The table below holds 7 crystals of space group P-42_1m that contain oxygen. Its columns give the band gap, volume per atom and density. The values come from calculations with r2SCAN in VASP 6.6.1.

```
crystal     band gap (eV)  volume per atom (Å³)  density (g/cm³)
Sr2CdSi2O7          4.018                14.894            4.235
WO3                 1.526                14.021            6.864
TiSnO4              2.227                11.310            5.642
ZrGeO4              3.149                11.065            5.699
HfVO4               0.000                11.062            7.341
RuWO4               0.271                10.900            8.859
TiRuO4              0.000                10.476            5.625
```

The volume per atom and the band gap tend to go together. A larger volume per atom mostly comes with a larger band gap. Compare WO3 with ZrGeO4. The volume per atom of WO3 is larger, 14.021 Å³ against 11.065 Å³. But the band gap of WO3 is smaller, 1.526 eV against 3.149 eV. Of all crystals in the table, Sr2CdSi2O7 has the largest volume per atom, at 14.894 Å³. The smallest volume per atom belongs to TiRuO4, at 10.476 Å³.